# Table of band gap, ionisation energy, mean nearest-neighbour distance and electron affinity for sheets that contain selenium

This table lists the band gap, ionisation energy, mean nearest-neighbour distance and electron affinity of 8 sheets that contain selenium, which I calculated with LDA in CP2K.

| crystal | form | band gap (eV) | ionisation energy (eV) | mean nearest-neighbour distance (Å) | electron affinity (eV) |
|---|---|---|---|---|---|
| AlSe | 2 layers | 1.42 | 5.0 | 2.438 | 3.6 |
| Al2TeSe | 3 layers | 1.16 | 5.2 | 2.531 | 4.0 |
| Sb4Se5S | single layer | 0.82 | 5.3 | 2.651 | 4.5 |
| BiSbTeSe2 | parallel, Se over Se | 0.61 | 5.4 | 2.881 | 4.8 |
| ZrSe2 | 2 layers | 0.19 | 5.6 | 2.657 | 5.4 |
| GeAsSe | single layer | 1.97 | 5.6 | 2.369 | 3.7 |
| Bi2Se3 | turned 180°, Se over Bi | 0.48 | 5.7 | 2.877 | 5.2 |
| SnSe2 | 3 layers | 0.54 | 5.9 | 2.696 | 5.4 |

I see a tendency for crystals with a larger electron affinity to have a smaller band gap, with some exceptions. Against this tendency, the band gap of GeAsSe (1.97 eV) is larger than that of AlSe (1.42 eV), although GeAsSe has a larger electron affinity (3.7 eV against 3.6 eV). In this table GeAsSe reaches the largest band gap, 1.97 eV, while ZrSe2 has the smallest band gap, 0.19 eV.